**Elastic constant C12, elastic constant C11 and shear modulus of crystals of three elements**

All values in this table were calculated with PBE+D3(BJ), using Quantum ESPRESSO 7.5. It covers the elastic constant C12, elastic constant C11 and shear modulus of 11 crystals of three elements.

```
crystal   structure  C12 (GPa)  C11 (GPa)  shear modulus (GPa)
GeSiC2        P-6m2        159     478.75                54.53
LiInO2       P4/nmm         54     165.75                45.16
Al2SeS          R3m         27     102.82                19.79
GaInS2        P-6m2         27      88.07                18.34
GaInSe2         R3m         22      76.07                17.84
Al2TeSe         R3m         21      81.95                17.73
In4SeS3        P3m1         23      70.18                15.57
Zn2BrCl3       P3m1         31      71.91                11.76
Cs2HgSe     Heusler         12      20.93                 7.96
CdGeBr6          R3         15      34.47                 7.43
SnPbCl6          R3         14      23.07                 5.09
```

GeSiC2 came out with the highest elastic constant C11, 478.75 GPa. At the other end, Cs2HgSe gave 20.93 GPa. As a rule, where the elastic constant C11 was higher, the shear modulus was higher too. Against the tendency, Al2TeSe shows a higher elastic constant C11 than GaInSe2 (81.95 GPa vs. 76.07 GPa), while its shear modulus is lower (17.73 GPa vs. 17.84 GPa).